## Crystals that contain calcium: transverse speed of sound, longitudinal speed of sound and mean nearest-neighbour distance

The table lists transverse speed of sound, longitudinal speed of sound and mean nearest-neighbour distance for 7 crystals that contain calcium. All values were calculated at the PBE level with GPAW 26.7.0.

| crystal | transverse speed of sound (km/s) | longitudinal speed of sound (km/s) | mean nearest-neighbour distance (Å) |
|---|---|---|---|
| CaTl (CsCl type) | 1.59 | 2.8 | 3.375 |
| CaCd (CsCl type) | 2.04 | 3.6 | 3.329 |
| CaY2Se4 (spinel) | 1.65 | 3.9 | 2.841 |
| Ca4SeCI2 (C2/m) | 2.42 | 4.1 | 2.780 |
| CaPd2 (cubic Laves) | 2.29 | 4.5 | 2.894 |
| CaMgHf2P4 (P4/mmm) | 3.22 | 5.5 | 2.677 |
| CaHfO3 (cubic perovskite) | 3.82 | 6.8 | 2.231 |

Crystals with a larger mean nearest-neighbour distance tend to have a lower transverse speed of sound. One exception: mean nearest-neighbour distance is 3.329 Å for CaCd and 2.841 Å for CaY2Se4, while transverse speed of sound is 2.04 km/s for CaCd and 1.65 km/s for CaY2Se4, so the transverse speed of sound of CaCd is higher despite its larger mean nearest-neighbour distance. The largest mean nearest-neighbour distance in the table is that of CaTl (3.375 Å), the smallest that of CaHfO3 (2.231 Å).